Below are 13 crystals that contain silicon with their mean nearest-neighbour distance and density, as calculated in VASP 6.6.1 with r2SCAN. The mean atomic mass in the table comes straight from the formula, not from the calculations.

```
crystal      structure  mean nearest-neighbour distance (Å)  density (g/cm³)  mean atomic mass (u)
SiC3                Cm                               1.6215             3.15                 16.03
Mg2TiSiO6          R-3                               1.8594             3.86                 22.06
TiSiC2          P6_3mc                               1.9153             3.55                 24.99
FeSi3            Fm-3m                               2.4917             4.88                 35.02
CoCu2SiS4        I-42m                               2.2031             4.05                 42.79
Ti6Nb2Si7Ge       Pmmm                               2.5957             5.13                 46.39
NiPdRu2Si8        P2/m                               2.3789             5.59                 49.33
Ti3VSi2Ge2          Pm                               2.4954             5.51                 49.50
NiPtSi2             Pm                               2.3276             9.50                 77.49
Hf2NbNiSi4          Pm                               2.4478             8.20                 77.61
Si5Sn7              Cm                               2.5429             4.75                 80.95
La3Ag3Si2Ge        P-6                               2.9105             6.95                 96.57
Hf3Rh3Si2Ge        P-6                               2.5618            11.38                108.11
```

La3Ag3Si2Ge comes out with the largest mean nearest-neighbour distance, at 2.9105 Å, while SiC3 has the smallest mean nearest-neighbour distance, at 1.6215 Å. On the whole, the mean nearest-neighbour distance and the mean atomic mass go up together: a larger mean nearest-neighbour distance tends to come with a higher mean atomic mass. The trend breaks for Ti6Nb2Si7Ge and Hf2NbNiSi4. Ti6Nb2Si7Ge has a mean nearest-neighbour distance of 2.5957 Å and Hf2NbNiSi4 one of 2.4478 Å, yet the mean atomic mass is 46.39 u for Ti6Nb2Si7Ge and 77.61 u for Hf2NbNiSi4, so lower for Ti6Nb2Si7Ge.